**Point defects in crystals that contain zirconium: density of states near the Fermi level, change in volume per atom and distance to the site's neighbours**

Density of states near the Fermi level, change in volume per atom and distance to the site's neighbours were calculated for 9 point defects in crystals that contain zirconium with PBE in VASP and are collected below.

```
crystal      crystal structure                      defect  DOS within 0.4 eV of the Fermi level (states/eV per atom)  change in volume (%)  mean distance to neighbours (Å)
Zr2CN                     R-3m                    7.14% Hf                                                       0.25                 -0.28                             2.30
ZrHfC2                  P4/mmm                     6.25% O                                                       0.18                 -0.32                             2.38
ZrTiN                     Cmmm  Se-doped, cell of 24 atoms                                                       0.55                  5.73                             2.44
ZrTi4N5                   Immm                    12.5% Bi                                                       0.44                  7.24                             2.37
ZrAs                  P6_3/mmc                       25% P                                                       0.33                 -2.71                             2.60
Zr2Hf2CN3                 R-3m                     16.7% O                                                       0.30                  0.26                             2.37
ZrAl3                   I4/mmm  Hg-doped, cell of 36 atoms                                                       0.40                  0.89                             2.97
Zr4HfN5                   I4/m  Cl-doped, cell of 40 atoms                                                       0.35                  2.63                             2.55
Zr4Pt3RuSi4                 Pm  As-doped, cell of 24 atoms                                                       0.47                  0.62                             2.72
```

Se-doped ZrTiN has the highest density of states near the Fermi level in the table, 0.55 states/eV per atom. ZrHfC2 with 6.25% O has the lowest, 0.18 states/eV per atom. Crystals with a higher density of states near the Fermi level mostly have a larger change in volume per atom as well.

Counterexample: density of states near the Fermi level of ZrAs with 25% P is higher than that of Zr2CN with 7.14% Hf (0.33 states/eV per atom, 0.25 states/eV per atom), yet the change in volume per atom of ZrAs with 25% P is smaller (-2.71 %, -0.28 %). As-doped Zr4Pt3RuSi4 against Cl-doped Zr4HfN5 is a further case. The density of states near the Fermi level of As-doped Zr4Pt3RuSi4 is higher (0.47 states/eV per atom against 0.35 states/eV per atom), while its change in volume per atom, at 0.62 %, is smaller than the 2.63 % found for Cl-doped Zr4HfN5. The 3 crystals that contain carbon average 0.24 states/eV per atom in density of states near the Fermi level. The others average 0.42 states/eV per atom.